Using PBE+U in VASP, we obtained the maximum atomic spin moment, volume per atom and formation energy of 8 crystals that contain vanadium. The table shows them. The column for mean atomic mass is derived from the formula rather than calculated.

```
crystal             max. spin moment of an atom (μB)  volume per atom (Å³)  formation energy (eV/atom)  mean atomic mass (u)
Hf2V2Pb4O13 (Imm2)                              0.00                 14.11                       -2.51                 71.22
V2MnPb3O9 (Cmcm)                                4.56                 13.84                       -2.00                 61.49
TaVO5 (Pnma)                                    0.00                 17.06                       -2.90                 44.56
VAg2SiO5 (P4/nmm)                               1.06                 13.05                       -1.97                 41.64
Sr2V2MnO9 (P2_1)                                1.96                 14.33                       -2.54                 34.00
KNb2VO8 (Pmmn)                                  0.00                 15.65                       -2.77                 33.65
V3FeO6F2 (Amm2)                                 4.34                 11.07                       -2.47                 28.56
CaVMn2O7 (Pmmn)                                 2.90                 13.35                       -2.15                 28.44
```

- Hf2V2Pb4O13 and Sr2V2MnO9 nearly match in volume per atom: 14.11 Å³ against 14.33 Å³. In maximum atomic spin moment they do not: 0.00 μB against 1.96 μB.
- A trend links the two properties. When the volume per atom is larger, the maximum atomic spin moment is usually smaller.
- An exception is V2MnPb3O9. Its volume per atom of 13.84 Å³ is larger than the 13.05 Å³ of VAg2SiO5. Its maximum atomic spin moment of 4.56 μB is larger than the 1.06 μB of VAg2SiO5.
- The 3 crystals that contain manganese have a mean maximum atomic spin moment of 3.14 μB. The others have a mean of 1.08 μB.